# Point defects in crystals that contain phosphorus: distance to the site's neighbours and change in volume per atom

Using PBEsol in the unnamed code, we calculated the distance to the site's neighbours and change in volume per atom of 10 point defects in crystals that contain phosphorus, and the results are listed below.

```
crystal     crystal structure                                            defect  mean distance to neighbours (Å)  change in volume (%)
ZnSiP2                  I-42d                                            25% Sn                            2.477                  4.59
In5As4P                   I-4                                          8.33% Te                            2.882                  2.50
Cd2Sn2Sb3P                 C2                                          12.5% Bi                            2.968                  2.25
TaNbP2                     Cm                                          16.7% Ge                            2.605                  1.85
GaP               zinc blende                        Zr-doped, cell of 32 atoms                            2.505                  1.82
GaIn3Sb3P                Pmm2                        Ge-doped, cell of 32 atoms                            2.706                  0.72
KCd4P3                   R-3m  6.25% Ag, −3% biaxial strain in the (0001) plane                            2.412                  0.10
AlP               zinc blende                         V-doped, cell of 54 atoms                            2.353                  0.00
Al4As3P                  Amm2                                           8.33% C                            1.993                 −4.04
MoP                  P6_3/mmc                                             25% C                            2.256                 −7.54
```

Of all entries, ZnSiP2 with 25% Sn has the largest change in volume per atom at 4.59 %, and MoP with 25% C has the smallest change in volume per atom at −7.54 %. A larger distance to the site's neighbours mostly comes with a larger change in volume per atom in this table, though not in every case. Exceptions exist. For Ge-doped GaIn3Sb3P, the distance to the site's neighbours is 2.706 Å and the change in volume per atom 0.72 %, for ZnSiP2 with 25% Sn they are 2.477 Å and 4.59 %, so the distance to the site's neighbours of Ge-doped GaIn3Sb3P is larger while its change in volume per atom is smaller.